# A comparison of ionisation energy and minimum direct gap across films with (110) faces

The following table gives calculated values of ionisation energy and minimum direct gap for 7 films with (110) faces. All values were obtained with PBEsol in CP2K 2026.2. Prior to these calculations, all structures were relaxed with HSE06.

```
crystal        crystal structure    film  ionisation energy (eV)  minimum direct gap (eV)
La2SeNF(110)                C2/m  11.4 Å                    4.52                     2.04
Ba2Sn3O8(110)               C2/m  11.4 Å                    4.91                     2.05
Mg2V2O7(110)                C2/m   5.0 Å                    7.61                     2.86
Ca2Ge3O8(110)               C2/m  15.4 Å                    6.86                     3.08
LaNbO4(110)                 C2/c  14.6 Å                    5.26                     4.06
LaTaO4(110)               Cmc2_1  11.4 Å                    5.72                     4.08
SrGeF6(110)                Fm-3m  11.9 Å                    8.01                     4.82
```

Within this set, the highest ionisation energy belongs to SrGeF6(110) (8.01 eV), while the lowest ionisation energy is found for La2SeNF(110) (4.52 eV). In general, the minimum direct gap increases with the ionisation energy, although the correspondence is not strict. Mg2V2O7(110) departs from this trend. Its ionisation energy is higher than that of LaNbO4(110) (7.61 eV against 5.26 eV), yet its minimum direct gap is smaller (2.86 eV against 4.06 eV). The 3 crystals that contain lanthanum have a mean ionisation energy of 5.17 eV, compared with 6.85 eV for the remainder.